Comparing minimum direct gap, layer spacing and ionisation energy across sheets that contain selenium

The table below lists the minimum direct gap, layer spacing and ionisation energy of 16 sheets that contain selenium, all calculated with LDA in CP2K 2026.2.

```
crystal                                form  minimum direct gap (eV)  layer spacing (Å)  ionisation energy (eV)
Ge2Sb2Se5                          2 layers                    0.162            15.6632                    4.89
InBiSe3                            2 layers                    0.360             9.2334                    5.70
BiSbTeSe2                          3 layers                    0.406             9.4409                    5.34
Bi2Sb4Te3Se6                       2 layers                    0.475             9.4631                    5.31
Bi2Se3        parallel, Se over a deeper Se                    0.487             9.3247                    5.68
Bi4Se5S                            2 layers                    0.495             9.2845                    5.69
Bi2Se2S                            2 layers                    0.508             9.2152                    5.69
Bi2TeSe2                           3 layers                    0.542             9.4915                    5.56
Bi2Te2Se                           2 layers                    0.569             9.9127                    5.30
SnSe2                              5 layers                    0.831             5.8912                    5.85
Mo2Te3Se                           2 layers                    1.076             6.8057                    4.68
InSe             parallel, Se over a hollow                    1.083             8.2268                    5.70
MoSe2         turned 180°, Se over a hollow                    1.598             6.5024                    5.20
Al2TeSe                            3 layers                    1.640             8.2833                    5.19
GeAsSe                             2 layers                    1.802             5.6898                    5.57
AlSe                               2 layers                    2.363             5.4021                    5.00
```

Comparing the minimum direct gap with the ionisation energy does not show a clear pattern for these crystals. If we only looked at the minimum direct gap, Mo2Te3Se and InSe would seem alike (1.076 eV and 1.083 eV), but the ionisation energy separates them clearly (4.68 eV against 5.70 eV).